Films with (10-11) faces: work function and density of states near the Fermi level

The entries in the table are the work function and density of states near the Fermi level of 11 films with (10-11) faces, computed with r2SCAN in the unnamed code. The geometries entering these calculations come from an earlier relaxation with PBEsol.

```
crystal             crystal structure                    film  work function (eV)  DOS within 0.2 eV of the Fermi level (states/eV per atom)
ZrCo6Si6(10-11)                P6/mmm                   7.3 Å                 5.0                                                       0.66
GeBi2Te2Se2(10-11)               R-3m                   7.1 Å                 4.9                                                       0.37
Sn4As3(10-11)                    R-3m                  10.6 Å                 4.6                                                       0.36
Pt4Os(10-11)                     R-3m                   4.8 Å                 5.6                                                       1.20
Ti9N2O7(10-11)                      –   7 Å, N at the surface                 3.7                                                       0.30
IrRu(10-11)                     P-3m1                   9.1 Å                 5.0                                                       1.20
Ti9Se2O7(10-11)                     –  7 Å, Se at the surface                 4.5                                                       0.65
NbCo6Ge6(10-11)                P6/mmm                   7.5 Å                 4.9                                                       0.68
TiO(10-11)                          –   7 Å, O at the surface                 3.5                                                       0.43
Ni2Cu3(10-11)                    R-3m                   4.3 Å                 4.7                                                       1.03
Ti9S2O7(10-11)                      –   7 Å, S at the surface                 4.3                                                       0.61
```

Taking the 4 crystals that contain oxygen as one group and the rest as another, the mean density of states near the Fermi level comes to 0.50 states/eV per atom and 0.79 states/eV per atom. As a rule, though not always, a crystal with a higher density of states near the Fermi level also has a larger work function. Ti9Se2O7(10-11) and GeBi2Te2Se2(10-11) show that the rule can fail. The density of states near the Fermi level is higher for Ti9Se2O7(10-11) (0.65 states/eV per atom) than for GeBi2Te2Se2(10-11) (0.37 states/eV per atom), whereas the work function is smaller for Ti9Se2O7(10-11) (4.5 eV) than for GeBi2Te2Se2(10-11) (4.9 eV). One more exception involves TiO(10-11) and Sn4As3(10-11). If we compare the two, the density of states near the Fermi level of TiO(10-11) is higher, 0.43 states/eV per atom against 0.36 states/eV per atom. Its work function, however, is smaller: 3.5 eV for TiO(10-11) and 4.6 eV for Sn4As3(10-11).